Transverse speeds of sound of crystals of three elements

The table lists the transverse speeds of sound of 16 crystals of three elements, calculated with PET-OMAD-S in UPET. The column of mean atomic mass is derived from the formula and is not a result of the calculations.

```
crystal   structure  transverse speed of sound (km/s)  mean atomic mass (u)
CuAuSn       I4/mmm                               1.6                   126
GaPt6Sb      P4/mmm                               1.7                   170
LaGa3Pt        I4mm                               1.8                   109
La2SiGe        Amm2                               1.9                    95
AlIn3Sb4      P-4m2                               2.0                   107
GaCu6Ge        Pmm2                               2.3                    65
In4AsP3       I-42m                               2.5                    78
LaY3S4        Pm-3m                               2.6                    67
HfWO4          Pmmm                               2.6                    71
Si5Ge6Sn         Pm                               3.0                    58
Hf4AlN3    P6_3/mmc                               3.1                    98
HfTa4C5        C2/m                               3.4                    96
CaRh2Si2     I4/mmm                               3.4                    60
Al5InP6          Cm                               3.7                    36
WMo3Si8        Immm                               4.7                    58
Si7GeC8       F-43m                               6.9                    23
```

The transverse speed of sound ranges from 1.6 km/s for CuAuSn to 6.9 km/s for Si7GeC8. A higher mean atomic mass generally goes with a lower transverse speed of sound. Compare Hf4AlN3 with GaCu6Ge: the mean atomic mass is 98 u and 65 u, so Hf4AlN3 has the higher mean atomic mass. The transverse speed of sound of Hf4AlN3 (3.1 km/s) is nevertheless higher than that of GaCu6Ge (2.3 km/s).